**Volume per atom and formation energy, crystals that contain barium**

For 10 crystals that contain barium, volume per atom and formation energy as calculated with r2SCAN using the unnamed plane-wave code.

```
crystal	volume per atom (Å³)	formation energy (eV/atom)
Ba3SrNb2Al2O12 (I4mm)	12.668	-3.185
Ba3HfTi2O9 (P4mm)	13.402	-3.475
BaSrO4 (Pmmn)	15.245	-2.081
BaSr5O6 (P-62m)	17.515	-2.853
BaSrNi2S6 (P-6m2)	21.014	-1.082
BaAsF (Cmcm)	24.019	-2.601
Ba4CdHgSn2 (R-3m)	37.822	-0.688
Ba3P (P6_3/mcm)	59.030	-0.715
RbKBaSr5 (Amm2)	63.374	0.124
RbKBa6 (P-6m2)	70.911	0.125
```

- Of all entries, RbKBa6 has the highest formation energy and Ba3HfTi2O9 the lowest formation energy, with 0.125 eV/atom and -3.475 eV/atom.
- On the whole, the higher the formation energy, the larger the volume per atom.
- For Ba3SrNb2Al2O12 the formation energy is higher than for Ba3HfTi2O9 (-3.185 eV/atom, -3.475 eV/atom), but the volume per atom is smaller (12.668 Å³, 13.402 Å³).